This table holds the band gap and lattice thermal conductivity at 300 K of 8 crystals that contain indium. All values were computed in the unnamed plane-wave code at the r2SCAN level.

```
crystal      structure  band gap (eV)  lattice thermal conductivity at 300 K (W/(m K))
GaIn3P4          P-43m          1.220                                            53.18
GaIn3P4           Pmm2          1.180                                            40.94
AlIn4P5            R3m          1.377                                            33.04
Al3InAs4          Pmm2          1.695                                            26.30
GaIn2As2P        I-4m2          0.510                                            24.43
Ga2InAs3          Imm2          0.517                                            20.76
Ga3InSb2As2       P3m1          0.000                                            18.08
Ga3In2Sb5          R3m          0.000                                            11.45
```

On the whole, the lattice thermal conductivity at 300 K rises with the band gap: where the band gap is larger, the lattice thermal conductivity at 300 K tends to be higher too. One case against the tendency: Al3InAs4 has a band gap of 1.695 eV and GaIn3P4 (P-43m) one of 1.220 eV, but the lattice thermal conductivity at 300 K of Al3InAs4 (26.30 W/(m K)) is lower than that of GaIn3P4 (P-43m) (53.18 W/(m K)).